## Calculated maximum atomic spin moment and maximum gap near the Fermi level for point defects in crystals that contain oxygen

For 10 point defects in crystals that contain oxygen we calculated the maximum atomic spin moment and maximum gap near the Fermi level with PBE+D3(BJ) in VASP, and the table collects those values. Just so it's clear, the relaxation of the structures was done earlier, with PBE.

```
crystal     crystal structure                                            defect  max. spin moment of an atom (μB)  max. gap near the Fermi level (eV)
CaCdH4O4                    –  H vacancy (site 2 of 2), sheet, cell of 19 atoms                               0.6                                2.35
SiGeO4                     C2                                           6.25% N                               0.5                                1.80
Bi4BrCl3O4               Amm2                 Bi interstitial, cell of 25 atoms                               0.4                                1.49
AlGaO3                    R3c                      Ga vacancy, cell of 39 atoms                               0.4                                3.38
ZnBeO2                  I-42d                        Au-doped, cell of 40 atoms                               0.4                                1.21
Mg2SiO4                spinel                        Ag-doped, cell of 56 atoms                               0.4                                3.23
BaBe3O4                 P-62c        Be vacancy (4-fold site), cell of 63 atoms                               0.3                                4.21
GeO2                   P3_221                                          16.7% In                               0.2                                2.54
CdSnO3                    R32                        Al-doped, cell of 30 atoms                               0.1                                0.57
AlInO3                    R32                                          12.5% Cd                               0.1                                2.04
```

For maximum gap near the Fermi level and maximum atomic spin moment, there's no clear pattern across the table.